This entry collects elastic constant C33 and bulk modulus of 8 crystals that contain cadmium, each obtained with PET-OMat-S in UPET.

| crystal | C33 (GPa) | bulk modulus (GPa) |
|---|---|---|
| K4CdP2 (R-3m) | 36.7 | 16.0 |
| Mg2ZnCdTe4 (P3m1) | 66.6 | 35.8 |
| Zn2CdTe3 (P6_3mc) | 77.2 | 39.0 |
| AlCdSbS (R3m) | 93.6 | 47.5 |
| ZnCdF4 (I4_1/a) | 99.5 | 73.7 |
| Mg3CdO4 (P-4m2) | 134.3 | 107.6 |
| CdAg2Au (P3m1) | 137.6 | 86.5 |
| Mg4CdSnO6 (P-3m1) | 279.5 | 130.0 |

- Mg4CdSnO6 has the highest bulk modulus in the table (130.0 GPa), and K4CdP2 has the lowest bulk modulus (16.0 GPa).
- Crystals with a higher bulk modulus mostly have a higher elastic constant C33 as well, though not without exception.
- The tendency does not hold for Mg3CdO4 and CdAg2Au. With a higher bulk modulus (107.6 GPa against 86.5 GPa), Mg3CdO4 still has a lower elastic constant C33 (134.3 GPa against 137.6 GPa).